**Mean nearest-neighbour distance, formation energy and density of crystals of space group Cm that contain phosphorus**

We ran PET-OMat-S in UPET 0.3.1 on 10 crystals of space group Cm that contain phosphorus. What came out is the mean nearest-neighbour distance, formation energy and density you see in the table.

```
crystal      mean nearest-neighbour distance (Å)  formation energy (eV/atom)  density (g/cm³)
Ga6PN5                                     1.999                     −0.3702             5.51
Ga2In3As2P3                                2.480                     −0.2706             4.78
AlGa4InAs5P                                2.468                     −0.3441             4.73
AlGa2As2P                                  2.419                     −0.4103             4.23
Al3GaB2As5P                                2.242                     −0.1600             4.08
Al5GaSb4P2                                 2.543                     −0.2329             3.89
AlGa4InP6                                  2.394                     −0.4052             3.86
InB2PN2                                    1.577                     −0.1786             3.47
Al3InAsP3                                  2.410                     −0.4899             3.31
Al3GaInBP6                                 2.266                     −0.3565             3.20
```

- Sort by the mean nearest-neighbour distance and look at the formation energy. It jumps around. No clear relation.
- The formation energy runs from −0.4899 eV/atom for Al3InAsP3 up to −0.1600 eV/atom for Al3GaB2As5P.
- Now group them. Crystals that contain boron: 3 of them, mean formation energy −0.2317 eV/atom. All the others: mean formation energy −0.3605 eV/atom.